Computed density and volume per atom for crystals of space group Cm

In MACE 0.3.16, with MACE-MPA-0, the density and volume per atom were calculated for 13 crystals of space group Cm, and the table reports the results. Unlike the other columns, the mean atomic mass comes from the formula rather than from the calculations.

```
crystal        density (g/cm³)  volume per atom (Å³)  mean atomic mass (u)
Al4GaP5                    2.7                20.742                  33.3
TiSiC2                     3.5                11.740                  25.0
AlInP2                     3.6                23.558                  50.9
YAl4Ga3N8                  4.5                11.908                  32.4
Si2GeSnC                   4.7                18.433                  51.9
AlGa2In2SbAs4              5.0                27.059                  81.8
Ga2In4As5P                 5.1                27.124                  83.7
Ge7SnC4                    5.7                16.333                  56.3
Sc2AlBiO6                  5.8                12.082                  42.2
SiGePb                     6.2                27.641                 102.6
Lu2SiGeO7                  6.4                13.217                  51.1
Ni7PtSiGe7                 8.5                13.945                  71.4
CuAgRh2                   10.7                14.648                  94.3
```

Crystals with a larger volume per atom mostly have a higher mean atomic mass as well. An exception is Al4GaP5 against Ni7PtSiGe7: Al4GaP5 has the larger volume per atom of the two (20.742 Å³ against 13.945 Å³), yet its mean atomic mass of 33.3 u is lower than that of Ni7PtSiGe7 (71.4 u).

A further case runs counter to this pattern. Of the two, AlInP2 has the larger volume per atom (23.558 Å³, against 14.648 Å³ for CuAgRh2), and still its mean atomic mass is lower, with 50.9 u compared with 94.3 u. Averaged over the 3 crystals that contain indium, the volume per atom comes to 25.914 Å³. For the others the mean is 16.069 Å³. Of all entries, SiGePb shows the largest volume per atom and TiSiC2 the smallest, with 27.641 Å³ and 11.740 Å³ respectively.